## Calculated density and volume per atom of crystals of four elements

The table below lists the density and volume per atom of 13 crystals of four elements, as calculated with PET-MAD-S 1.6 in UPET. The mean atomic mass is included for reference. It is obtained from the formula and does not depend on the calculations.

| crystal | density (g/cm³) | mean atomic mass (u) | volume per atom (Å³) |
|---|---|---|---|
| SnPb5TeSe5 (P3m1) | 7.7 | 139.8 | 30.164 |
| Hg4TeSeS2 (P3m1) | 7.6 | 134.1 | 29.271 |
| Ga2In2Sb3As (Pm) | 5.5 | 101.2 | 30.284 |
| ZrHf5C2N4 (C2/m) | 12.2 | 88.6 | 12.048 |
| Ge2Sn2Se3S (R-3m) | 5.6 | 81.5 | 24.165 |
| AlGa3Sb2As2 (P3m1) | 5.1 | 78.7 | 25.856 |
| GaIn4As3N2 (R3m) | 6.0 | 78.2 | 21.715 |
| W2MoSi5Ge (P1) | 9.2 | 75.2 | 13.534 |
| AlIn2As2N (I-4m2) | 5.3 | 70.1 | 21.778 |
| Al2Ga3InAs6 (P31m) | 4.8 | 69.0 | 23.747 |
| LaTa2AgO7 (I-4m2) | 7.4 | 65.5 | 14.701 |
| Ca12As3PN4 (Pm) | 3.1 | 39.6 | 21.184 |
| Ca2MgWO6 (Fm-3m) | 5.4 | 38.4 | 11.782 |

A larger volume per atom is, for the most part, accompanied by a higher mean atomic mass. Al2Ga3InAs6 and ZrHf5C2N4 form an exception: the larger volume per atom belongs to Al2Ga3InAs6 (23.747 Å³, compared with 12.048 Å³), whereas its mean atomic mass (69.0 u) is lower than that of ZrHf5C2N4 (88.6 u). The values of volume per atom are bounded by those of Ga2In2Sb3As and Ca2MgWO6, at 30.284 Å³ and 11.782 Å³ respectively. Taking separately the 3 crystals that contain selenium, one obtains a mean volume per atom of 27.867 Å³. The other crystals give a mean of 19.663 Å³.